Worked example: defect formation energy and maximum shift of a host atom of point defects in crystals that contain silicon

Below are 8 point defects in crystals that contain silicon. For each one the defect formation energy and maximum shift of a host atom were calculated with MACE-MPA-0, using MACE.

| crystal | crystal structure | defect | defect formation energy (eV) | max. shift of a host atom (Å) |
|---|---|---|---|---|
| Si3N4 | P31c | N interstitial, cell of 29 atoms | 4.25 | 0.967 |
| SiPbC2 | P3m1 | Si vacancy (site 1 of 2), cell of 31 atoms | 5.43 | 0.458 |
| ThCu2Si2 | I4/mmm | Cu vacancy, cell of 24 atoms | 1.04 | 0.047 |
| Ta5Si3 | P6_3/mcm | C interstitial, cell of 33 atoms | -1.71 | 0.054 |
| SiGeSn2O8 | Pmmm | Ge-on-Sn antisite (site 1 of 2), cell of 24 atoms | 0.03 | 0.128 |
| MoSiC2 | P-4m2 | Si-on-C antisite, cell of 32 atoms | 1.75 | 0.521 |
| SiGe2SnO8 | P1 | O vacancy (site 7 of 8), cell of 35 atoms | 3.93 | 0.739 |
| Hf2SiSnO8 | Immm | Sn-on-Hf antisite, cell of 36 atoms | 5.65 | 0.029 |

The N interstitial in Si3N4 has the largest maximum shift of a host atom in the table, 0.967 Å. The smallest maximum shift of a host atom belongs to the Sn-on-Hf antisite in Hf2SiSnO8, with 0.029 Å. There is no clear connection between the maximum shift of a host atom and the defect formation energy in these data. Each defect is neutral. Its energy assumes that atoms are exchanged with the pure elements.